Table of change in volume per atom and distance to the site's neighbours for point defects in crystals that contain cadmium

The table below lists the change in volume per atom and distance to the site's neighbours of 9 point defects in crystals that contain cadmium, calculated with SevenNet-0+D3(BJ) in SevenNet 0.13.0.

```
crystal,crystal structure,defect,change in volume (%),mean distance to neighbours (Å)
CdSbO3,R3,"Ga-doped, cell of 40 atoms",-3.0,2.09
MgZn2Cd2O5,R3m,"Cu-doped, cell of 30 atoms",-2.6,1.99
ZnCdTeSe,P3m1,"As-doped, cell of 36 atoms",-1.2,2.45
Cd3HgTe2Se2,Pmm2,"12.5% As, −1% biaxial strain in the (001) plane",-0.9,2.57
In2CdSe4,Aem2,12.5% Sn,0.0,2.62
ZnCd5Se6,R3,"In-doped, cell of 24 atoms",0.2,2.66
Ga2Cd3SnO8,Cm,6.25% N,0.4,2.10
CdCl2,R-3m,8.33% Sb,0.9,2.71
Zn3CdSe4,Pmm2,"I-doped, +1.2% biaxial strain in the (100) plane, cell of 32 atoms",1.2,2.78
```

Ordering the crystals by distance to the site's neighbours shows that the change in volume per atom mostly follows. Those with a larger distance to the site's neighbours usually have a larger change in volume per atom. A counterexample is provided by Cd3HgTe2Se2 with 12.5% As and Ga2Cd3SnO8 with 6.25% N. The former has the larger distance to the site's neighbours, 2.57 Å as opposed to 2.10 Å, but the smaller change in volume per atom, -0.9 % as opposed to 0.4 %. The largest distance to the site's neighbours in the table belongs to I-doped Zn3CdSe4 (2.78 Å), whereas the smallest distance to the site's neighbours is found for Cu-doped MgZn2Cd2O5 (1.99 Å).